# Lattice parameter c and lattice parameter b of crystals of space group Pccm

The following table gives lattice parameter c and lattice parameter b for 6 crystals of space group Pccm, as calculated by VASP at the PBE level. The mean atomic mass is not a calculated result. It follows from the chemical formula.

```
crystal    mean atomic mass (u)  c (Å)  b (Å)
NaCuTe2H2                    57   7.05  6.687
NaCuH2Se2                    41   6.71  6.503
Cr4PtSi                      72   4.93  5.692
NaCuH2O2                     20   6.26  5.819
NaCuH2S2                     25   6.46  6.528
Mn4NiP                       52   4.70  5.545
```

The data show a general tendency for lattice parameter c to increase as lattice parameter b increases. One exception: lattice parameter b is 6.528 Å for NaCuH2S2 and 6.503 Å for NaCuH2Se2, while lattice parameter c is 6.46 Å for NaCuH2S2 and 6.71 Å for NaCuH2Se2, so the lattice parameter c of NaCuH2S2 is smaller despite its larger lattice parameter b. Lattice parameter b neither rises nor falls consistently down the group in the series NaCuH2O2 5.819 Å, NaCuH2S2 6.528 Å, NaCuH2Se2 6.503 Å. The largest lattice parameter b in the table is that of NaCuTe2H2 (6.687 Å), the smallest that of Mn4NiP (5.545 Å).